### Point defects in crystals that contain nitrogen: density of states near the Fermi level and change in volume per atom

This table holds calculated values for 9 point defects in crystals that contain nitrogen. It gives their density of states near the Fermi level and change in volume per atom. r2SCAN in the unnamed plane-wave code was used.

| crystal | crystal structure | defect | DOS within 0.4 eV of the Fermi level (states/eV per atom) | change in volume (%) |
|---|---|---|---|---|
| TaN | WC type | Se-doped, cell of 36 atoms | 0.08 | 3.5 |
| HfNbCN | R3m | O-doped, cell of 28 atoms | 0.33 | 0.1 |
| HfWCN | P3m1 | B-doped, cell of 36 atoms | 0.38 | 0.6 |
| WMoN2 | P3m1 | S-doped, cell of 32 atoms | 0.39 | 2.8 |
| TiNb2N3 | Cmcm | 25% Hf | 0.40 | 1.6 |
| Nb4CN | P2_1/m | 6.25% Hf | 0.40 | 0.7 |
| Ti2GaN | P6_3/mmc | 12.5% C | 0.41 | 0.7 |
| WN | WC type | Se-doped, cell of 36 atoms | 0.48 | 4.0 |
| W2MoN3 | R32 | 25% Ta | 0.49 | 1.0 |

Knowing the density of states near the Fermi level does not help to predict the change in volume per atom in this set.